## Table of maximum atomic spin moment, density, mean nearest-neighbour distance and band gap for crystals of three elements

I calculated the maximum atomic spin moment, density, mean nearest-neighbour distance and band gap of 7 crystals of three elements with MS-PBEl, using VASP, and collected the results in the table below.

\begin{tabular}{lrrrr}
\hline
crystal & max. spin moment of an atom (μB) & density (g/cm³) & mean nearest-neighbour distance (Å) & band gap (eV) \\
\hline
MgVO2 (C2/m) & 2.49 & 4.537 & 2.1071 & 1.2 \\
MgVSe2 (C2/m) & 2.59 & 4.855 & 2.6968 & 1.1 \\
MnCdTe2 (P-4m2) & 4.43 & 5.191 & 2.7783 & 0.8 \\
FeNiSb (P-62m) & 2.39 & 8.690 & 2.5387 & 0.0 \\
ScMnS2 (P4/mmm) & 4.27 & 3.836 & 2.6067 & 0.0 \\
V6AlSn (Pm-3) & 0.35 & 6.478 & 2.4471 & 0.0 \\
CoNiSe2 (R-3m) & 0.82 & 6.282 & 2.2971 & 0.0 \\
\hline
\end{tabular}

Crystals with a larger maximum atomic spin moment mostly have a larger mean nearest-neighbour distance as well. Against this tendency, the mean nearest-neighbour distance of MgVO2 (2.1071 Å) is smaller than that of V6AlSn (2.4471 Å), although MgVO2 has a larger maximum atomic spin moment (2.49 μB against 0.35 μB). The maximum atomic spin moment is largest for MnCdTe2, at 4.43 μB, and smallest for V6AlSn, at 0.35 μB.